**Crystals that contain zirconium and their maximum zone-centre phonon frequency without LO shift, minimum optical phonon frequency, formation energy and mean nearest-neighbour distance**

We calculated the maximum zone-centre phonon frequency without LO shift, minimum optical phonon frequency, formation energy and mean nearest-neighbour distance of 18 crystals that contain zirconium with MACE-MPA-0, using MACE, and the results are collected in the table.

```
crystal              max. phonon at Γ, no LO shift (cm⁻¹)  min. optical phonon at Γ (cm⁻¹)  formation energy (eV/atom)  mean nearest-neighbour distance (Å)
YZr2Ti (P3m1)                                      155.92                             22.0                        0.13                                 3.08
ZrNi4Cu (F-43m)                                    341.20                            107.3                       −0.34                                 2.51
ZrHfTi2Si4 (Pmm2)                                  350.06                             67.7                       −0.53                                 2.63
Zr3Ti4TaSi8 (Pmm2)                                 369.00                            −44.9                       −0.50                                 2.62
Zr2NbAl9 (C2/m)                                    377.13                            135.3                       −0.46                                 2.72
ZrTaSi2 (Pmc2_1)                                   402.39                             85.6                       −0.67                                 2.54
Zr2InB (P6_3/mmc)                                  419.60                             51.2                       −0.47                                 2.57
Zr5NbN6 (P-3m1)                                    478.61                             68.0                       −1.62                                 2.29
ZrTa2CN2 (Pm)                                      544.15                             88.8                       −0.86                                 2.10
ZrHf4C2N3 (Imm2)                                   545.31                             96.6                       −1.53                                 2.26
Zr3Nb3C4 (P3m1)                                    548.82                            −69.4                       −0.53                                 2.22
Zr2Nb3CN4 (Immm)                                   554.06                            −64.4                       −1.15                                 2.24
ZrIn2SnO6 (R32)                                    596.62                           −258.2                       −1.88                                 2.11
ZrHf2NbO8 (R3m)                                    607.32                             81.9                       −3.31                                 2.18
ZrTiN2O (Cc)                                       736.62                            147.1                       −2.02                                 1.97
KLaZr2O6 (Pmm2)                                    749.27                             49.0                       −3.31                                 2.20
ZrTi2Pb3O9 (P4/mmm)                                767.10                           −211.5                       −2.45                                 2.15
Zr2HfSiO8 (Pm)                                     838.10                           −255.5                       −3.25                                 1.97
```

Compare ZrIn2SnO6 with ZrHf2NbO8. The maximum zone-centre phonon frequency without LO shift is almost equal (596.62 cm⁻¹ against 607.32 cm⁻¹), while the formation energy is −1.88 eV/atom for the one and −3.31 eV/atom for the other. If we compare the maximum zone-centre phonon frequency without LO shift with the formation energy, the one generally rises as the other falls, though not in every case. One exception is Zr3Nb3C4 compared with Zr5NbN6. Although the maximum zone-centre phonon frequency without LO shift of Zr3Nb3C4 is higher, at 548.82 cm⁻¹ against 478.61 cm⁻¹, its formation energy of −0.53 eV/atom is higher than the −1.62 eV/atom of Zr5NbN6. The 6 crystals that contain oxygen have a mean formation energy of −2.70 eV/atom, the others one of −0.71 eV/atom. If we look down the frequency column and find a negative number, we should take it as an imaginary frequency. That is the sign that the structure would not remain stable in this arrangement.